**The densities of states near the Fermi level of crystals of two elements**

This table brings together 6 crystals of two elements and reports their densities of states near the Fermi level, which we compute with WC in Quantum ESPRESSO 7.5. All calculations start from structures that PBE had already relaxed. The mean atomic mass does not come from the calculations but follows directly from the formula.

| crystal | structure | mean atomic mass (u) | DOS within 0.2 eV of the Fermi level (states/eV per atom) |
|---|---|---|---|
| GeSn | zinc blende | 95.67 | 0.1 |
| NiSi | Pnma | 43.39 | 0.3 |
| ScHf3 | P6_3/mmc | 145.11 | 0.7 |
| NbC | WC type | 52.46 | 0.8 |
| TaGe | zinc blende | 126.79 | 0.9 |
| Sc3Cd | P6_3/mmc | 61.82 | 1.5 |

The density of states near the Fermi level ranges from 0.1 states/eV per atom for GeSn to 1.5 states/eV per atom for Sc3Cd. In this set, the density of states near the Fermi level does not follow the mean atomic mass in any recognizable way.